## Computed volume per atom, formation energy and minimum direct gap for crystals that contain hafnium

For 9 crystals that contain hafnium, the volume per atom, formation energy and minimum direct gap given below were obtained from PBE calculations carried out in CP2K. The mean atomic mass is included for reference. It is derived from the formula rather than from the calculations.

<table>
<tr><th>crystal</th><th>volume per atom (Å³)</th><th>formation energy (eV/atom)</th><th>mean atomic mass (u)</th><th>minimum direct gap (eV)</th></tr>
<tr><td>BaHfMoO6 (F-43m)</td><td>14.6</td><td>−2.6975</td><td>56</td><td>1.272</td></tr>
<tr><td>BaSrZrHfO6 (Pmmm)</td><td>14.6</td><td>−3.3522</td><td>59</td><td>3.494</td></tr>
<tr><td>ZrHfO4 (P-42_1m)</td><td>12.8</td><td>−3.4792</td><td>56</td><td>3.716</td></tr>
<tr><td>ZrHf2GeO8 (C222)</td><td>13.4</td><td>−2.9777</td><td>54</td><td>3.740</td></tr>
<tr><td>HfTi2O6 (C2)</td><td>21.2</td><td>−3.1138</td><td>41</td><td>3.815</td></tr>
<tr><td>ZrHfO4 (Pban)</td><td>11.3</td><td>−3.4878</td><td>56</td><td>4.413</td></tr>
<tr><td>ZrHfO4 (Pnc2)</td><td>12.5</td><td>−3.4984</td><td>56</td><td>4.430</td></tr>
<tr><td>HfSi3O8 (P2)</td><td>8.9</td><td>−2.6933</td><td>33</td><td>4.758</td></tr>
<tr><td>MgHfB2O6 (R-3)</td><td>10.1</td><td>−2.8262</td><td>32</td><td>5.159</td></tr>
</table>

- HfTi2O6 and HfSi3O8 mark the two ends of the volume per atom range, at 21.2 Å³ and 8.9 Å³ respectively.
- Minimum direct gap and volume per atom are negatively correlated in this set: crystals whose minimum direct gap is larger mostly have a smaller volume per atom.
- HfTi2O6 and ZrHfO4 (P-42_1m) run counter to this tendency. With 3.815 eV, HfTi2O6 has a larger minimum direct gap than ZrHfO4 (P-42_1m) with 3.716 eV, but a larger volume per atom: 21.2 Å³ compared with 12.8 Å³.